The table lists the change in volume per atom, maximum gap near the Fermi level, substitution energy and distance to the site's neighbours of 8 chlorine-doped crystals that contain oxygen, calculated with PBEsol in VASP.

\begin{tabular}{lrrrrrr}
\hline
crystal & crystal structure & defect & change in volume (\%) & max. gap near the Fermi level (eV) & substitution energy (eV) & mean distance to neighbours (Å) \\
\hline
SrBi2O6 & P-31m & Cl-doped, cell of 27 atoms & 4.50 & 0.962 & 0.85 & 2.70 \\
MgZnCdO3 & Cm & Cl-doped, cell of 24 atoms & 5.99 & 0.631 & 2.19 & 2.50 \\
Ga3InCd2O8 & R-3m & Cl-doped, cell of 28 atoms & 4.89 & 1.194 & 2.32 & 2.53 \\
SnO2 & P4\_2/mnm & Cl-doped, −0.8\% biaxial strain in the (001) plane, cell of 24 atoms & 3.88 & 0.538 & 3.98 & 2.42 \\
MgZnO2 & P-6m2 & Cl-doped, cell of 32 atoms & 5.48 & 1.085 & 4.28 & 2.34 \\
LiBO2 & P2\_1/c & Cl-doped, cell of 32 atoms & 7.08 & 2.364 & 4.80 & 1.90 \\
Mg2ZnO3 & Immm & Cl-doped, cell of 30 atoms & 6.88 & 2.522 & 5.39 & 2.40 \\
SiGeO4 & Cmmm & Cl-doped, cell of 24 atoms & 14.62 & 1.986 & 5.97 & 2.35 \\
\hline
\end{tabular}

The maximum gap near the Fermi level mostly follows the change in volume per atom. A crystal whose change in volume per atom is larger usually also has a larger maximum gap near the Fermi level. The tendency does not hold for Cl-doped MgZnCdO3 and Cl-doped Ga3InCd2O8. With a change in volume per atom of 5.99 % against 4.89 %, Cl-doped MgZnCdO3 still has a maximum gap near the Fermi level of 0.631 eV, which is smaller than the 1.194 eV of Cl-doped Ga3InCd2O8.